### A table of shear modulus, minimum optical phonon frequency and Poisson's ratio for crystals of space group Amm2

For 18 crystals of space group Amm2, the shear modulus, minimum optical phonon frequency and Poisson's ratio were calculated with MACE-MPA-0 using MACE, and the results are collected in the following table.

```
crystal       shear modulus (GPa)  min. optical phonon at Γ (cm⁻¹)  Poisson's ratio
Ti3VCN3                    175.80                           153.36           0.2322
TaMo2CN2                   160.26                           131.36           0.3242
FeNiB                      110.87                           113.50           0.2881
K2TaVO6                     48.29                           108.35           0.2682
Ta2NbN3                    171.32                           103.88           0.3171
Nb2Co5Ir                   103.88                           101.87           0.3209
YTi2CoH6                    45.27                            93.08           0.3202
TaReW                      135.13                            85.97           0.3284
TiTaNb2Ru4                  77.16                            84.71           0.3406
Ni3Cu3Sn2                   49.15                            82.78           0.3330
Ti2Ta2AlRu5                 94.23                            77.97           0.3296
ScTiPt2                     37.57                            73.53           0.3825
CoNi2Pd3                    58.10                            68.05           0.3476
Sc3Ta3Al2N2                 63.24                            65.12           0.2640
NiPd5Ge3                    39.38                            57.70           0.3783
La2Cd3Pt3                   18.74                            49.80           0.3543
La2Al4Ag3Au3                41.34                            26.81           0.2970
TiAl2CoNi2                  53.77                            19.47           0.3473
```

Where the shear modulus is higher, the minimum optical phonon frequency is mostly higher too. For Ti2Ta2AlRu5 and K2TaVO6 the tendency does not hold. With 94.23 GPa, the shear modulus of Ti2Ta2AlRu5 is higher than the 48.29 GPa of K2TaVO6, yet its minimum optical phonon frequency, 77.97 cm⁻¹, is lower than 108.35 cm⁻¹. Among these crystals, the highest minimum optical phonon frequency belongs to Ti3VCN3 (153.36 cm⁻¹) and the lowest minimum optical phonon frequency to TiAl2CoNi2 (19.47 cm⁻¹). Taken on their own, the 4 crystals that contain aluminium give a mean minimum optical phonon frequency of 47.34 cm⁻¹, against 93.42 cm⁻¹ for the rest.

It should be kept in mind that such calculations say nothing about whether every one of these crystals can be made. Some exist only on paper.